Calculated entropy at 298 K and heat capacity at 300 K of crystals of two elements

Here are 10 crystals of two elements with their entropy at 298 K and heat capacity at 300 K, all calculated with PET-OMAD-S in UPET.

```json
[
  {"crystal": "LaP", "structure": "rock salt", "entropy at 298 K (J/(K·mol of atoms))": 38, "isobaric heat capacity at 300 K (J/(K·mol of atoms))": 24.82},
  {"crystal": "SiGe", "structure": "Imm2", "entropy at 298 K (J/(K·mol of atoms))": 27, "isobaric heat capacity at 300 K (J/(K·mol of atoms))": 21.78},
  {"crystal": "TaW", "structure": "Fd-3m", "entropy at 298 K (J/(K·mol of atoms))": 36, "isobaric heat capacity at 300 K (J/(K·mol of atoms))": 24.18},
  {"crystal": "Ge5C3", "structure": "P-43m", "entropy at 298 K (J/(K·mol of atoms))": 20, "isobaric heat capacity at 300 K (J/(K·mol of atoms))": 19.20},
  {"crystal": "CuRu", "structure": "WC type", "entropy at 298 K (J/(K·mol of atoms))": 33, "isobaric heat capacity at 300 K (J/(K·mol of atoms))": 24.02},
  {"crystal": "CuIr", "structure": "P4/mmm", "entropy at 298 K (J/(K·mol of atoms))": 37, "isobaric heat capacity at 300 K (J/(K·mol of atoms))": 24.56},
  {"crystal": "TaMo3", "structure": "Fm-3m", "entropy at 298 K (J/(K·mol of atoms))": 30, "isobaric heat capacity at 300 K (J/(K·mol of atoms))": 23.50},
  {"crystal": "Ge3C", "structure": "P-4m2", "entropy at 298 K (J/(K·mol of atoms))": 24, "isobaric heat capacity at 300 K (J/(K·mol of atoms))": 21.04},
  {"crystal": "MgAu", "structure": "CsCl type", "entropy at 298 K (J/(K·mol of atoms))": 41, "isobaric heat capacity at 300 K (J/(K·mol of atoms))": 24.67},
  {"crystal": "AlAs", "structure": "zinc blende", "entropy at 298 K (J/(K·mol of atoms))": 28, "isobaric heat capacity at 300 K (J/(K·mol of atoms))": 22.19}
]
```

The entropy at 298 K and the heat capacity at 300 K mostly go together. A higher entropy at 298 K usually comes with a higher heat capacity at 300 K. Against this tendency, MgAu has a higher entropy at 298 K than LaP (41 J/(K·mol of atoms) against 38 J/(K·mol of atoms)) and yet a lower heat capacity at 300 K (24.67 J/(K·mol of atoms) against 24.82 J/(K·mol of atoms)). The mean heat capacity at 300 K is 20.67 J/(K·mol of atoms) among the crystals that contain germanium (there are 3) and 23.99 J/(K·mol of atoms) among the others.